Gap between filled and empty levels and defect formation energy for a set of point defects in crystals that contain lead

The table lists the gap between filled and empty levels and defect formation energy of 10 point defects in crystals that contain lead, calculated with rVV10 in the unnamed plane-wave code.

```
crystal     crystal structure                                               defect  gap between filled and empty levels (eV)  defect formation energy (eV)
PbBr2                    P3m1    Br-on-Pb antisite (site 2 of 3), cell of 36 atoms                                     0.000                          −0.2
Pb2Bi2Te5               P-3m1                    Pb interstitial, cell of 37 atoms                                     0.000                           0.4
PbSb4Te7                P-3m1    Sb-on-Te antisite (site 1 of 4), cell of 36 atoms                                     0.000                           0.6
CdPbPF                 P4/nmm                  Cd-on-Pb antisite, cell of 32 atoms                                     0.257                           0.8
PbBi2Te4                 R-3m                     H interstitial, cell of 29 atoms                                     0.000                           1.2
Ge2SnPbSe4                 Pm           Ge vacancy (site 1 of 2), cell of 31 atoms                                     0.000                           1.5
CdPbSeS                   R3m                  Se-on-Pb antisite, cell of 28 atoms                                     0.976                           1.6
PbSnS2                   Amm2            S vacancy (5-fold site), cell of 23 atoms                                     0.291                           2.2
PbO                      Pbcm                         Pb vacancy, cell of 31 atoms                                     0.987                           3.5
SnPbO2                   Pmm2  O vacancy (next to 1 Pb and 3 Sn), cell of 23 atoms                                     0.164                           3.9
```

A higher defect formation energy generally goes with a larger gap between filled and empty levels, although not in every case. The tendency does not hold for the O vacancy in SnPbO2 and the Se-on-Pb antisite in CdPbSeS. Although the O vacancy in SnPbO2 has a higher defect formation energy, 3.9 eV compared with 1.6 eV, its gap between filled and empty levels of 0.164 eV is smaller than the 0.976 eV of the Se-on-Pb antisite in CdPbSeS. The mean gap between filled and empty levels is 0.000 eV among the 3 crystals that contain tellurium and 0.382 eV among the others. All defects are neutral. Their energies refer to atoms exchanged with the pure elements.